Unnamed-code calculations with r2SCAN+rVV10 give the density of states at the Fermi level and Fermi velocity of the 7 crystals of two elements listed here.

| crystal | structure | DOS at the Fermi level (states/eV per atom) | mean Fermi velocity (×10⁵ m/s) |
|---|---|---|---|
| CuRh | WC type | 0.970 | 3.8 |
| Ag2O | CdI2 type | 0.621 | 3.8 |
| NiCu | R-3m | 0.747 | 4.1 |
| CoRh | WC type | 0.743 | 4.7 |
| AlRh | WC type | 0.690 | 5.2 |
| InS | P6_3/mmc | 0.506 | 5.7 |
| InS | NiAs type | 0.311 | 7.5 |

Among these crystals, CuRh shows the highest density of states at the Fermi level and InS (NiAs type) the lowest, with 0.970 states/eV per atom and 0.311 states/eV per atom. A higher density of states at the Fermi level tends to go with a lower Fermi velocity. CoRh and Ag2O run against this trend. The density of states at the Fermi level of CoRh is higher (0.743 states/eV per atom against 0.621 states/eV per atom), but its Fermi velocity is higher (4.7 ×10⁵ m/s against 3.8 ×10⁵ m/s). The mean density of states at the Fermi level is 0.801 states/eV per atom for the 3 crystals that contain rhodium and 0.546 states/eV per atom for all others.